Progress table: effective electron mass and band gap of crystals that contain arsenic

So far I have finished 12 crystals that contain arsenic. The table shows their effective electron mass and band gap, all calculated with rSCAN in VASP. All structures were relaxed beforehand with r2SCAN, and I kept them fixed for the calculations reported here.

| crystal | structure | electron mass (mₑ) | band gap (eV) |
|---|---|---|---|
| Li6AsPO8 | P23 | 0.674 | 5.35 |
| Li7TaAs4 | C2/c | 0.703 | 1.86 |
| Li7NbAs4 | C2/c | 0.921 | 1.62 |
| Ga5As3P2 | Imm2 | 0.081 | 1.41 |
| Al2In3As3P2 | R3m | 0.085 | 1.04 |
| Al2Ga2SbAs3 | Pm | 0.119 | 0.96 |
| Ga2InAs2P | Imm2 | 0.056 | 0.90 |
| Al2GaSb2As | Imm2 | 0.168 | 0.80 |
| In3AsP2 | I-4m2 | 0.047 | 0.65 |
| In2AsP | I-42d | 0.037 | 0.51 |
| AlGaIn4As6 | Cm | 0.032 | 0.42 |
| In8As5P3 | Pm | 0.027 | 0.34 |

I find the largest band gap for Li6AsPO8, at 5.35 eV, and the smallest band gap for In8As5P3, at 0.34 eV. On the whole, a larger band gap is mostly found in the crystals whose effective electron mass is larger. I note an exception in Al2GaSb2As compared with Ga5As3P2: its effective electron mass is larger (0.168 mₑ versus 0.081 mₑ), while its band gap is smaller (0.80 eV versus 1.41 eV). Another exception comes from Li7NbAs4 and Li6AsPO8. Although Li7NbAs4 has the larger effective electron mass of the two (0.921 mₑ versus 0.674 mₑ), its band gap (1.62 eV) is smaller than that of Li6AsPO8 (5.35 eV). For the 3 entries that contain lithium, I get a mean band gap of 2.94 eV. The other crystals give a mean of 0.78 eV.